The electron affinity, minimum direct gap and ionisation energy of single layers that contain selenium

For 10 single layers that contain selenium, the electron affinity, minimum direct gap and ionisation energy were computed with HSEsol in VASP 6.6.1, and the results appear in the table. Before these calculations, the crystal structures had been relaxed with PBE.

```
crystal    electron affinity (eV)  minimum direct gap (eV)  ionisation energy (eV)
SbAsTe2Se                   4.314                      0.9                     5.3
Ge4Te3Se                    3.378                      1.3                     4.6
WMoTe2Se2                   3.658                      1.7                     5.3
MoSe2                       3.877                      2.0                     5.8
Sc2Te2Se                    4.445                      2.0                     5.8
WSe2                        3.541                      2.1                     5.6
GaInSeS                     4.474                      2.1                     6.6
Sc2Se2S                     4.844                      2.9                     7.0
GeSe                        3.266                      3.2                     4.8
Al2SeS                      3.855                      3.4                     6.6
```

- The largest electron affinity belonged to Sc2Se2S (4.844 eV), the smallest to GeSe (3.266 eV).
- Where the ionisation energy was higher, the electron affinity was usually larger too.
- A counterexample came from Al2SeS and SbAsTe2Se: with 6.6 eV the ionisation energy of Al2SeS was higher than the 5.3 eV of SbAsTe2Se, but its electron affinity of 3.855 eV was smaller than 4.314 eV.
- The mean electron affinity was 4.391 eV for the 3 crystals that contain sulfur and 3.783 eV for the remainder.